Using the unnamed code with PBEsol, we computed the defect formation energy and maximum shift of a host atom of 13 point defects in crystals that contain tantalum. The table summarizes the results.

```json
[
  {"crystal": "ZrHfTaSe6", "crystal structure": "–", "defect": "Se vacancy (next to 1 Hf and 2 Zr), sheet, cell of 26 atoms", "defect formation energy (eV)": 2.66, "max. shift of a host atom (Å)": 0.448},
  {"crystal": "TaC", "crystal structure": "rock salt", "defect": "C interstitial, cell of 33 atoms", "defect formation energy (eV)": 6.82, "max. shift of a host atom (Å)": 0.338},
  {"crystal": "TiTaSi4", "crystal structure": "Amm2", "defect": "Si-on-Ti antisite, cell of 30 atoms", "defect formation energy (eV)": 3.75, "max. shift of a host atom (Å)": 0.139},
  {"crystal": "Ta2As3P", "crystal structure": "Cm", "defect": "Ta vacancy (next to 5 As, 3 P and 1 Ta), cell of 35 atoms", "defect formation energy (eV)": 4.46, "max. shift of a host atom (Å)": 0.127},
  {"crystal": "TaMoN2", "crystal structure": "P-6", "defect": "Ta vacancy (6-fold site), cell of 35 atoms", "defect formation energy (eV)": 1.28, "max. shift of a host atom (Å)": 0.111},
  {"crystal": "K3Ta2NbO9", "crystal structure": "P4/mmm", "defect": "O vacancy (site 1 of 4), cell of 29 atoms", "defect formation energy (eV)": 6.06, "max. shift of a host atom (Å)": 0.105},
  {"crystal": "Ti7TaC4", "crystal structure": "R3m", "defect": "Ti vacancy (site 3 of 3), cell of 23 atoms", "defect formation energy (eV)": 4.82, "max. shift of a host atom (Å)": 0.074},
  {"crystal": "TaCo2", "crystal structure": "R-3m", "defect": "Co vacancy (site 2 of 2), +1% biaxial strain in the (111) plane, cell of 23 atoms", "defect formation energy (eV)": 2.42, "max. shift of a host atom (Å)": 0.074},
  {"crystal": "TaCr2", "crystal structure": "P6_3/mmc", "defect": "H interstitial, cell of 37 atoms", "defect formation energy (eV)": 0.08, "max. shift of a host atom (Å)": 0.069},
  {"crystal": "HfTa4C5", "crystal structure": "C2/m", "defect": "Hf-on-Ta antisite (site 1 of 2), cell of 30 atoms", "defect formation energy (eV)": -0.73, "max. shift of a host atom (Å)": 0.038},
  {"crystal": "ZrHf2Ta3N6", "crystal structure": "P3m1", "defect": "Hf-on-Ta antisite (site 1 of 3), cell of 48 atoms", "defect formation energy (eV)": -1.07, "max. shift of a host atom (Å)": 0.036},
  {"crystal": "HfTaC2", "crystal structure": "R-3m", "defect": "Ta-on-Hf antisite, cell of 28 atoms", "defect formation energy (eV)": 0.80, "max. shift of a host atom (Å)": 0.033},
  {"crystal": "Ta3Nb", "crystal structure": "Fm-3m", "defect": "Ta-on-Nb antisite, cell of 32 atoms", "defect formation energy (eV)": 0.01, "max. shift of a host atom (Å)": 0.017}
]
```

Crystals with a larger maximum shift of a host atom tend to have a higher defect formation energy as well. Despite a maximum shift of a host atom of 0.448 Å, larger than the 0.105 Å of the O vacancy in K3Ta2NbO9, the Se vacancy in ZrHfTaSe6 has a defect formation energy of 2.66 eV, which is lower than the 6.06 eV of the O vacancy in K3Ta2NbO9. The largest maximum shift of a host atom in the table belongs to the Se vacancy in ZrHfTaSe6 (0.448 Å), the smallest to the Ta-on-Nb antisite in Ta3Nb (0.017 Å).

All defects are taken as neutral. Their energies refer to atoms exchanged with the pure elements.